This entry covers 19 crystals that contain barium. Their band gaps were calculated with PBEsol+U, using SIESTA. The crystal structures had been relaxed with PBEsol before these calculations. The mean atomic mass is not a calculated result. It follows from the formula.

<table>
<tr><th>crystal</th><th>band gap (eV)</th><th>mean atomic mass (u)</th></tr>
<tr><td>BaCaTi2O6 (P4/mmm)</td><td>2.09</td><td>37</td></tr>
<tr><td>BaCaTi2O6 (Pmm2)</td><td>2.38</td><td>37</td></tr>
<tr><td>BaSrTi2O6 (Pmm2)</td><td>2.25</td><td>42</td></tr>
<tr><td>BaSrTi2O6 (R3m)</td><td>2.36</td><td>42</td></tr>
<tr><td>Ba2SrTi3O9 (Pm)</td><td>2.42</td><td>43</td></tr>
<tr><td>BaTi2SnO6 (P4/mmm)</td><td>1.69</td><td>45</td></tr>
<tr><td>BaTi2SnO6 (Pmm2)</td><td>1.53</td><td>45</td></tr>
<tr><td>BaMnO3 (P6_3/mmc)</td><td>1.46</td><td>48</td></tr>
<tr><td>BaSrTiSnO6 (P4mm)</td><td>2.19</td><td>49</td></tr>
<tr><td>BaSrTiSnO6 (I-4)</td><td>2.93</td><td>49</td></tr>
<tr><td>Ba2ZrTiO6 (Fm-3m)</td><td>2.61</td><td>51</td></tr>
<tr><td>BaTi2PbO6 (Amm2)</td><td>2.52</td><td>54</td></tr>
<tr><td>BaTi2PbO6 (Pmm2)</td><td>2.15</td><td>54</td></tr>
<tr><td>BaSrHfTiO6 (F-43m)</td><td>2.68</td><td>55</td></tr>
<tr><td>BaSrHfTiO6 (Pmmm)</td><td>2.66</td><td>55</td></tr>
<tr><td>Ba3HfTi2O9 (P4mm)</td><td>2.05</td><td>55</td></tr>
<tr><td>Ba2HfTiO6 (P4mm)</td><td>2.71</td><td>60</td></tr>
<tr><td>Ba2NiPtO6 (P3m1)</td><td>1.05</td><td>62</td></tr>
<tr><td>BaPtO3 (P6_3mc)</td><td>1.95</td><td>76</td></tr>
</table>

No clear link between mean atomic mass and band gap appears here. Averaged over the 16 crystals that contain titanium, the band gap is 2.33 eV. Averaged over all others, it is 1.49 eV. The band gap ranges from 1.05 eV for Ba2NiPtO6 to 2.93 eV for BaSrTiSnO6 (I-4).